For 9 point defects in crystals that contain indium, the distance to the site's neighbours and change in volume per atom were calculated with PBE, using SIESTA 5.4.2. The results are given in the following table.

<table>
<tr><th>crystal</th><th>crystal structure</th><th>defect</th><th>mean distance to neighbours (Å)</th><th>change in volume (%)</th></tr>
<tr><td>Ga2In3As5</td><td>I-4m2</td><td>10% Te</td><td>2.9194</td><td>4.2</td></tr>
<tr><td>AlIn2N3</td><td>Cm</td><td>16.7% Si</td><td>2.4897</td><td>10.9</td></tr>
<tr><td>InAg3</td><td>P-6m2</td><td>3.7% Au</td><td>3.0120</td><td>-0.3</td></tr>
<tr><td>GaIn3P4</td><td>Amm2</td><td>12.5% Se</td><td>2.7088</td><td>4.0</td></tr>
<tr><td>GaInSb2</td><td>R3m</td><td>25% Te</td><td>2.9904</td><td>5.0</td></tr>
<tr><td>InHF2</td><td>P4/mmm</td><td>Ti-doped, cell of 32 atoms</td><td>1.8586</td><td>1.2</td></tr>
<tr><td>In6SbAs5</td><td>P3m1</td><td>16.7% Cd</td><td>2.7072</td><td>-0.5</td></tr>
<tr><td>GaIn2As3</td><td>I-4m2</td><td>25% Sn</td><td>2.7258</td><td>2.8</td></tr>
<tr><td>In3SbAs2</td><td>P3m1</td><td>Si-doped, cell of 24 atoms</td><td>2.6173</td><td>-2.3</td></tr>
</table>

Among these crystals the distance to the site's neighbours is largest for InAg3 with 3.7% Au (3.0120 Å) and smallest for Ti-doped InHF2 (1.8586 Å). Within this set, the change in volume per atom gives no clear indication of the distance to the site's neighbours. The mean distance to the site's neighbours is 2.8361 Å among the 4 crystals that contain gallium and 2.5370 Å among the remainder.